Listed here are 16 point defects in crystals that contain tin together with their distance to the site's neighbours and change in volume per atom. The values come from PET-OMat-S calculations run in UPET 0.3.1.

| crystal | crystal structure | defect | mean distance to neighbours (Å) | change in volume (%) |
|---|---|---|---|---|
| TiSn3S8 | R-3m | 6.25% I | 3.029 | 4.0 |
| Si5SnC6 | Cm | Sb-doped, cell of 24 atoms | 2.095 | 3.4 |
| SiGe3Sn2N8 | Cm | Sb-doped, cell of 28 atoms | 2.113 | 2.7 |
| CuAgHgSnTe4 | I-4 | Mg-doped, cell of 40 atoms | 2.815 | 1.8 |
| K2SnAs2 | Ibam | Bi-doped, cell of 30 atoms | 2.875 | 1.5 |
| Si2GeSnO8 | Pm | 12.5% Al | 1.928 | 1.1 |
| Si6SnC7 | R3m | 5.56% Ga | 2.032 | 1.1 |
| Cu8Ag3AuSn4 | Cm | Cd-doped, cell of 32 atoms | 2.896 | 1.0 |
| Ti2HgSn | Pmmm | 12.5% Bi | 3.043 | 0.9 |
| Si2Ge9Sn | P3m1 | Bi-doped, cell of 48 atoms | 2.732 | 0.8 |
| CdSnAs2 | P-4m2 | Se-doped, cell of 32 atoms | 2.788 | 0.8 |
| Ge2Sn | P-3m1 | Sb-doped, cell of 24 atoms | 2.793 | 0.7 |
| SnPb2S3 | P-3m1 | Bi-doped, cell of 24 atoms | 2.919 | 0.5 |
| Si7Sn | R3 | Sb-doped, cell of 32 atoms | 2.660 | 0.1 |
| Mg2SiSnN4 | I-4 | O-doped, cell of 32 atoms | 1.797 | -0.1 |
| Sn | P6_3/mmc | 12.5% P | 2.701 | -5.6 |

In this table, the distance to the site's neighbours and the change in volume per atom show no clear relation to each other. Among these crystals, TiSn3S8 with 6.25% I has the largest change in volume per atom (4.0 %) and Sn with 12.5% P the smallest (-5.6 %). The distance to the site's neighbours of Sb-doped Si7Sn, 2.660 Å, is close to the 2.701 Å of Sn with 12.5% P. Their values of the change in volume per atom are well apart, 0.1 % and -5.6 %.